Computed values of maximum zone-centre phonon frequency without LO shift, density of states near the Fermi level and elastic constant C13 for crystals of space group R3m

For this report I calculated the maximum zone-centre phonon frequency without LO shift, density of states near the Fermi level and elastic constant C13 of 6 crystals of space group R3m with PBE, using the unnamed code, and the results are collected in the table. The mean atomic mass in the table is not a result of my calculations. It follows directly from the formula of each crystal.

```
crystal     max. phonon at Γ, no LO shift (cm⁻¹)  DOS within 0.2 eV of the Fermi level (states/eV per atom)  C13 (GPa)  mean atomic mass (u)
HfAlWC                                    663.26                                                      0.458      105.4                   100
GaInBiP                                   303.61                                                      0.071       23.3                   106
CaSiGe                                    317.70                                                      0.193       23.4                    47
NaZrS2                                    328.70                                                      0.415       30.3                    45
Ti4CrFe2Ni                                280.39                                                      0.721      135.7                    52
InAuSb2                                   154.49                                                      0.661       40.3                   139
```

- At the top of the range for elastic constant C13 is Ti4CrFe2Ni with 135.7 GPa, and at the bottom is GaInBiP with 23.3 GPa.
- There is a rough trend in the table. The crystals with a higher density of states near the Fermi level usually also have a higher elastic constant C13.
- An example that breaks the pattern is InAuSb2 compared with HfAlWC. Its density of states near the Fermi level (0.661 states/eV per atom) is higher than that of HfAlWC (0.458 states/eV per atom), and still its elastic constant C13 (40.3 GPa) is lower than the 105.4 GPa of HfAlWC.